Here we compare 9 crystals of space group P-4m2 that contain arsenic by their formation energy and maximum zone-centre phonon frequency without LO shift. The values are not measured but calculated, with PBE in GPAW. Unlike the other columns, the mean atomic mass was not calculated but taken from the formula.

```
crystal      mean atomic mass (u)  formation energy (eV/atom)  max. phonon at Γ, no LO shift (cm⁻¹)
GaIn3Bi2As2                122.75                       -0.10                                   190
GaIn3Sb2As2                100.94                       -0.19                                   207
In2AsP                      83.88                       -0.25                                   281
In4AsP3                     78.39                       -0.25                                   313
AlInAs2                     72.91                       -0.36                                   339
GaAlAs2                     61.64                       -0.41                                   358
Al2AsP                      39.96                       -0.55                                   404
Al4AsP3                     34.47                       -0.59                                   451
B2SbAs                      54.58                        0.23                                   659
```

The maximum zone-centre phonon frequency without LO shift ranges from 190 cm⁻¹ for GaIn3Bi2As2 to 659 cm⁻¹ for B2SbAs. As a rule, though not always, the crystals whose mean atomic mass is higher are those whose maximum zone-centre phonon frequency without LO shift is lower. An exception is B2SbAs: its mean atomic mass is higher than that of Al2AsP (54.58 u against 39.96 u), yet its maximum zone-centre phonon frequency without LO shift is higher (659 cm⁻¹ against 404 cm⁻¹). The mean maximum zone-centre phonon frequency without LO shift is 266 cm⁻¹ for the 5 crystals that contain indium and 468 cm⁻¹ for the rest of the table.